The table lists the mean nearest-neighbour distance, maximum zone-centre phonon frequency without LO shift and density of 13 crystals of space group Fm-3m, calculated with PET-OMat-S in UPET. Mean atomic masses were determined from the formulas and are not computed results.

\begin{tabular}{lrrrr}
\hline
crystal & mean nearest-neighbour distance (Å) & max. phonon at Γ, no LO shift (cm⁻¹) & density (g/cm³) & mean atomic mass (u) \\
\hline
Sr2FeTeO6 & 2.1420 & 726 & 5.7 & 45 \\
AlAg7 & 2.9131 & 179 & 9.3 & 98 \\
Au7Mo & 2.9383 & 154 & 17.1 & 184 \\
CoWPb2O6 & 2.1458 & 799 & 9.5 & 75 \\
Sr2FeSO6 & 1.9516 & 702 & 5.3 & 36 \\
Ca2NiMoO6 & 2.0883 & 839 & 4.6 & 33 \\
Sr2FeSeO6 & 2.0539 & 653 & 5.5 & 41 \\
Sr2CaMoO6 & 2.1587 & 805 & 4.7 & 41 \\
K6MnCl8 & 2.8858 & 186 & 1.9 & 38 \\
K3ErI6 & 3.3289 & 137 & 3.4 & 105 \\
Pd7W & 2.7809 & 218 & 12.7 & 116 \\
NiCu7 & 2.5427 & 260 & 9.0 & 63 \\
Ba2ScNbO6 & 2.2251 & 759 & 5.8 & 51 \\
\hline
\end{tabular}

The maximum zone-centre phonon frequency without LO shift of Ca2NiMoO6, 839 cm⁻¹, is the highest maximum zone-centre phonon frequency without LO shift in the set. At the other end lies K3ErI6, with 137 cm⁻¹. In most cases, the maximum zone-centre phonon frequency without LO shift is lower where the mean nearest-neighbour distance is larger.

Comparing Sr2CaMoO6 with Sr2FeSO6 gives a counterexample. The mean nearest-neighbour distance of Sr2CaMoO6 (2.1587 Å) exceeds that of Sr2FeSO6 (1.9516 Å), while the maximum zone-centre phonon frequency without LO shift of Sr2CaMoO6 (805 cm⁻¹) is higher than that of Sr2FeSO6 (702 cm⁻¹). A mean maximum zone-centre phonon frequency without LO shift of 755 cm⁻¹ is found for the 7 crystals that contain oxygen, against 189 cm⁻¹ for the rest. The maximum zone-centre phonon frequency without LO shift does not change monotonically along Sr2FeSO6 702 cm⁻¹, Sr2FeSeO6 653 cm⁻¹, Sr2FeTeO6 726 cm⁻¹, although only one element is replaced by the next one down its group.

These calculations do not settle whether all the crystals considered can be made, and several exist only on paper.